**Results for the change in volume per atom and distance to the site's neighbours of point defects in crystals that contain silicon**

The table lists the change in volume per atom and distance to the site's neighbours of 14 point defects in crystals that contain silicon, calculated with MACE-MPA-0 in MACE.

| crystal | crystal structure | defect | change in volume (%) | mean distance to neighbours (Å) |
|---|---|---|---|---|
| SiGeSn2 | P3m1 | Sb-doped, cell of 32 atoms | 0.2 | 2.775 |
| Si3Ge2SnC2 | Pmm2 | 12.5% Bi, +3% biaxial strain in the (001) plane | 2.0 | 2.705 |
| Si | diamond | Te-doped, cell of 54 atoms | 0.9 | 2.644 |
| SiS2 | I-42d | Bi-doped, cell of 48 atoms | 3.5 | 2.637 |
| CoSi | CsCl type | 3.12% In | 2.4 | 2.579 |
| Ni4Si3Ge | Pm | 8.33% Zn | 0.7 | 2.540 |
| Si7Sn | P-4m2 | 7.14% Ga | 1.6 | 2.425 |
| SiGeN2O | P2_1 | 16.7% As | 2.8 | 2.323 |
| Si2GeN4 | Cc | Sb-doped, cell of 28 atoms | 4.9 | 2.042 |
| Si5Ge2 | Imm2 | C-doped, cell of 28 atoms | -4.3 | 2.023 |
| SiC | R3m | 14.3% B | 2.4 | 1.975 |
| HfSi7C8 | Pm | 12.5% N | -1.1 | 1.974 |
| Si5GeN8 | I-4 | 10% Al | 1.1 | 1.889 |
| Al2SiGeO7 | Cm | Fe-doped, cell of 44 atoms | 4.2 | 1.862 |

- The extremes of the distance to the site's neighbours were 2.775 Å for Sb-doped SiGeSn2 and 1.862 Å for Fe-doped Al2SiGeO7.
- Within this set of crystals, the change in volume per atom showed no clear dependence on the distance to the site's neighbours.
- The change in volume per atom of Sb-doped Si2GeN4 (4.9 %) and that of C-doped Si5Ge2 (-4.3 %) differed clearly, although their distance to the site's neighbours was nearly the same, at 2.042 Å and 2.023 Å.